## Crystals that contain strontium compared by maximum zone-centre phonon frequency without LO shift and volume per atom

For 12 crystals that contain strontium we have calculated the maximum zone-centre phonon frequency without LO shift and volume per atom with MACE-MPA-0, using MACE 0.3.16, and the results are collected in the following table.

```
crystal       structure  max. phonon at Γ, no LO shift (cm⁻¹)  volume per atom (Å³)
BaSrAl8            Cmmm                                   321                22.939
SrGeN2           P4/nmm                                   669                14.315
Sr2SiO4          I4/mmm                                   579                12.379
Sr2ZrHfO6          Amm2                                   783                14.555
Sr2Sb2S3O2         C2/m                                   612                22.558
SrSnS2             Pmm2                                   203                27.037
SrCaZr2O6         I-42m                                   772                14.018
BaSrZr2O6         I-42m                                   745                14.908
SrMgHfTiO6         Pmmm                                   837                12.776
Cs2Sr8Si3S5        Fmm2                                   366                32.402
SrLi8MgB4O12       P2/m                                  1335                10.250
Sr2MnTeO6          I4/m                                   682                13.628
```

We can see a general tendency here: where the maximum zone-centre phonon frequency without LO shift is higher, the volume per atom is mostly smaller. Looking closely, Sr2ZrHfO6 and Sr2SiO4 do not fit the pattern. The maximum zone-centre phonon frequency without LO shift is 783 cm⁻¹ for Sr2ZrHfO6 and 579 cm⁻¹ for Sr2SiO4, while the volume per atom is 14.555 Å³ for Sr2ZrHfO6 and 12.379 Å³ for Sr2SiO4, so the volume per atom of Sr2ZrHfO6 is larger. Splitting the table into the 8 crystals that contain oxygen and those that do not, we find mean values of the maximum zone-centre phonon frequency without LO shift of 793 cm⁻¹ and 390 cm⁻¹ respectively.